# Computed minimum direct gap, volume per atom and formation energy for crystals of three elements

For 11 crystals of three elements, the table gives the minimum direct gap, volume per atom and formation energy as calculated with PBE+D3(BJ) in VASP 6.6.1.

| crystal | structure | minimum direct gap (eV) | volume per atom (Å³) | formation energy (eV/atom) |
|---|---|---|---|---|
| Hf4SeS7 | Pm | 0.8 | 22.19 | -1.65 |
| ZnPS3 | C2/m | 2.4 | 19.31 | -0.51 |
| Mo2TeSe3 | Pmn2_1 | 0.8 | 20.93 | -0.56 |
| HgSO4 | F-43m | 1.8 | 25.35 | -0.86 |
| Al2SeS2 | P-3m1 | 0.5 | 21.95 | -0.83 |
| TiCdCl6 | C2 | 1.9 | 25.53 | -1.44 |
| HfPt3S8 | C2/m | 1.0 | 19.26 | -0.70 |
| CdB2I8 | P-3m1 | 0.6 | 40.43 | -0.28 |
| Sn3PbO4 | Pmm2 | 1.8 | 18.14 | -1.32 |
| ScAlO3 | R3m | 3.1 | 11.16 | -2.96 |
| CuPS2 | Pnma | 0.3 | 17.48 | -0.19 |

The largest volume per atom belongs to CdB2I8, with 40.43 Å³. At the other end, the volume per atom of ScAlO3 is smallest, with 11.16 Å³. No consistent trend links the volume per atom to the minimum direct gap among the crystals listed. ZnPS3 and HfPt3S8 have nearly the same volume per atom (19.31 Å³ and 19.26 Å³), but their minimum direct gap differs clearly (2.4 eV against 1.0 eV).